# Screening crystals that contain carbon by c-axis product of resistivity and mean free path and longitudinal speed of sound

Here we give the c-axis product of resistivity and mean free path and longitudinal speed of sound for 9 crystals that contain carbon. These are calculated values, obtained with PBE in VASP.

```
crystal,c-axis product of resistivity and mean free path (×10⁻¹⁶ Ω m²),longitudinal speed of sound (km/s)
Hf2TaC3 (I4/mmm),12.48,6.41
ZrHfCN (P3m1),8.38,6.57
Hf2TiC3 (P-3m1),23.98,6.78
HfNbC2 (P4/mmm),8.95,7.22
HfTiCN (P4/mmm),9.87,7.34
TaNbC2 (P4/mmm),7.20,7.38
HfTi2C3 (I4/mmm),27.34,7.81
ZrTiC2 (P4/mmm),25.42,8.82
TiCrCN (P4/mmm),5.66,9.24
```

- No clear relation between longitudinal speed of sound and c-axis product of resistivity and mean free path shows up in this table.
- Averaged over the 6 crystals that contain hafnium, the longitudinal speed of sound is 7.02 km/s. For the remaining crystals the mean is 8.48 km/s.
- Hf2TaC3 and TiCrCN mark the lower and upper limits of the longitudinal speed of sound, with 6.41 km/s and 9.24 km/s respectively.